Films that contain oxygen: electron affinity, ionisation energy and band gap

For 9 films that contain oxygen we calculated electron affinity, ionisation energy and band gap with RPBE, using GPAW 26.7.0, and collected the results in the table. These calculations start from structures that had already been relaxed with PBEsol.

```
crystal       crystal structure                     film  electron affinity (eV)  ionisation energy (eV)  band gap (eV)
HfO2(100)              P4_2/nmc                    7.1 Å                   1.789                   5.581            3.8
Li2GeO3(110)             Cmc2_1                    4.8 Å                   2.030                   5.407            3.4
ZrSO(001)                 P2_13                   11.4 Å                   2.782                   4.679            1.9
ZrO2(100)                     –    8 Å, O at the surface                   3.469                   7.191            3.7
Ga2O3(100)                    –  12 Å, Ga at the surface                   4.761                   7.020            2.3
Ti2SeO3(001)                  –   9 Å, Se at the surface                   4.891                   6.491            1.6
SnO2(0001)               P3_121                   10.4 Å                   5.110                   6.973            1.9
Ti2SO3(001)                   –    9 Å, S at the surface                   5.112                   7.050            1.9
AgIO4(100)                I-42m                   10.4 Å                   5.959                   6.551            0.6
```

The electron affinity and the band gap tend to move in opposite directions: a larger electron affinity usually comes with a smaller band gap. The tendency does not hold for Ga2O3(100) and ZrSO(001). The electron affinity of Ga2O3(100) is larger, at 4.761 eV against 2.782 eV, but its band gap is larger: 2.3 eV against 1.9 eV. Ti2SO3(001) and Ti2SeO3(001) also go against the tendency. The electron affinity of Ti2SO3(001) is larger, at 5.112 eV compared with 4.891 eV for Ti2SeO3(001), but its band gap is larger, with 1.9 eV against 1.6 eV. No crystal here exceeds the band gap of HfO2(100), which is 3.8 eV, and none falls below that of AgIO4(100), which is 0.6 eV.